I calculated the band gaps of 8 crystals of three elements with PBE+D3(BJ). The program used was CP2K 2026.2. The results are collected in the table. The atomic positions and cells were relaxed with PBE beforehand. Unlike the other values, the mean atomic mass is not a result of the calculations. It is taken from the formula.

| crystal | structure | mean atomic mass (u) | band gap (eV) |
|---|---|---|---|
| BaSnO3 | cubic perovskite | 60.8 | 0.27 |
| In2SbAs | P3m1 | 106.6 | 0.00 |
| Cu3SeC | Pmmm | 56.3 | 0.00 |
| Ga2In3As5 | Cm | 85.9 | 0.00 |
| GaInO3 | P6_3/mmc | 46.5 | 1.26 |
| Ga5AsN4 | Cm | 48.0 | 0.00 |
| Si3SnO8 | Pmmm | 27.6 | 2.75 |
| Mg6ZnO7 | R-3m | 23.1 | 3.22 |

Most crystals with a higher mean atomic mass show a smaller band gap. This does not have to hold for every pair. Comparing BaSnO3 and Ga5AsN4 shows an exception. The mean atomic mass is higher for BaSnO3 (60.8 u) than for Ga5AsN4 (48.0 u). The band gap, however, is larger for BaSnO3 (0.27 eV) than for Ga5AsN4 (0.00 eV).